Below are the calculated mean nearest-neighbour distance, minimum direct gap and ionisation energy of 15 films with (110) faces. All values come from PBE calculations in Quantum ESPRESSO.

\begin{tabular}{lrrrrr}
\hline
crystal & crystal structure & film & mean nearest-neighbour distance (Å) & minimum direct gap (eV) & ionisation energy (eV) \\
\hline
BN(110) & zinc blende & 12.8 Å & 1.537 & 3.02 & 6.665 \\
SiO2(110) & C222\_1 & 4.4 Å & 1.639 & 5.44 & 8.322 \\
CaV2O6(110) & C2/m & 6.9 Å & 1.761 & 2.87 & 7.412 \\
ZrO2(110) & I4\_1/amd & 4.3 Å & 1.977 & 2.75 & 5.298 \\
ZrHfO4(110) & I4\_1/a & 7.2 Å & 2.023 & 3.70 & 5.936 \\
MgO(110) & rock salt & 4.5 Å & 2.077 & 1.25 & 4.456 \\
BeS(110) & zinc blende & 15.5 Å & 2.082 & 3.36 & 6.472 \\
CdF2(110) & fluorite & 7.7 Å & 2.311 & 2.96 & 7.451 \\
Cs2HgO2(110) & I4/mmm & 9.6 Å & 2.339 & 2.14 & 3.634 \\
CdS(110) & zinc blende & 16.5 Å & 2.534 & 1.34 & 5.989 \\
SnS2(110) & Fd-3m & 10.5 Å & 2.551 & 0.88 & 6.006 \\
InAs(110) & zinc blende & 4.4 Å & 2.624 & 1.52 & 5.094 \\
Pb5TeS4(110) & C2/m & 8.2 Å & 2.765 & 1.15 & 4.632 \\
MgTe(110) & zinc blende & 11.5 Å & 2.773 & 2.46 & 5.784 \\
CsAu(110) & CsCl type & 9.3 Å & 3.737 & 1.66 & 3.876 \\
\hline
\end{tabular}

In general, the minimum direct gap is smaller where the mean nearest-neighbour distance is larger. MgTe(110) does not follow this tendency: its mean nearest-neighbour distance is larger than that of MgO(110) (2.773 Å compared with 2.077 Å), yet its minimum direct gap is larger (2.46 eV compared with 1.25 eV). Among these crystals, the minimum direct gap is largest for SiO2(110), at 5.44 eV, and smallest for SnS2(110), at 0.88 eV.